Calculated with LDA in the unnamed code: volume per atom, density of states near the Fermi level and band gap for 10 crystals of space group P4mm.

| crystal | volume per atom (Å³) | DOS within 0.2 eV of the Fermi level (states/eV per atom) | band gap (eV) |
|---|---|---|---|
| Cu2Ag2PI | 19.2 | 0.128 | 0.00 |
| Cu2Ag2PBr | 17.3 | 0.240 | 0.00 |
| TaVSi2As2 | 14.6 | 0.250 | 0.00 |
| Hf2InAg | 19.6 | 0.675 | 0.00 |
| YbWSnO6 | 13.1 | 0.693 | 0.00 |
| CoNiCu2 | 10.4 | 0.729 | 0.00 |
| Cu2Ag2PCl | 15.8 | 0.147 | 0.00 |
| Ti2InAg | 17.0 | 1.003 | 0.00 |
| ZrHfAs3Se | 18.4 | 0.192 | 0.00 |
| Zr2InAg | 20.2 | 0.826 | 0.00 |

Of all entries, Zr2InAg has the largest volume per atom, 20.2 Å³, and CoNiCu2 the smallest volume per atom, 10.4 Å³. Between volume per atom and density of states near the Fermi level the table shows no evident link. With volume per atom at 17.3 Å³ for Cu2Ag2PBr and 17.0 Å³ for Ti2InAg, density of states near the Fermi level still separates them: 0.240 states/eV per atom and 1.003 states/eV per atom.